We ran MACE-MPA-0 calculations in MACE 0.3.16 for 11 tantalum vacancies. The table shows the resulting outward shift of the neighbours and maximum shift of a host atom.

| crystal | crystal structure | defect | mean outward shift of neighbours (Å) | max. shift of a host atom (Å) |
|---|---|---|---|---|
| Ta3Ni2Si | Fd-3m | Ta vacancy, cell of 23 atoms | 0.0 | 0.065 |
| TaW | Cmmm | Ta vacancy, cell of 31 atoms | 0.0 | 0.072 |
| TaNbP2 | Imm2 | Ta vacancy, cell of 35 atoms | -0.1 | 0.078 |
| TaW6Mo | P2/m | Ta vacancy, cell of 31 atoms | 0.0 | 0.091 |
| TaN | WC type | Ta vacancy, cell of 35 atoms | 0.0 | 0.137 |
| KTaO3 | P4/mmm | Ta vacancy, −1% biaxial strain in the (001) plane, cell of 29 atoms | 0.1 | 0.178 |
| TaNbN2 | P-6 | Ta vacancy (3-fold site), cell of 35 atoms | 0.0 | 0.199 |
| TaCrO4 | Cmmm | Ta vacancy, cell of 23 atoms | 0.2 | 0.238 |
| TaFeO4 | P2_1/c | Ta vacancy, cell of 35 atoms | 0.2 | 0.263 |
| TaVO4 | Cmmm | Ta vacancy, cell of 23 atoms | 0.3 | 0.337 |
| Li2TaSbO6 | R-3 | Ta vacancy, cell of 39 atoms | 0.1 | 0.662 |

- The Ta vacancy in Li2TaSbO6 has the largest maximum shift of a host atom, at 0.662 Å. The Ta vacancy in Ta3Ni2Si has the smallest maximum shift of a host atom, at 0.065 Å.
- Crystals with a larger maximum shift of a host atom mostly have a larger outward shift of the neighbours as well.
- The trend fails for the Ta vacancy in TaNbP2 and the Ta vacancy in Ta3Ni2Si. The Ta vacancy in TaNbP2 has the larger maximum shift of a host atom of the two, 0.078 Å against 0.065 Å. Still, its outward shift of the neighbours is smaller, at -0.1 Å against 0.0 Å.
- For the 5 crystals that contain oxygen, the maximum shift of a host atom averages 0.336 Å. The remaining crystals average 0.107 Å.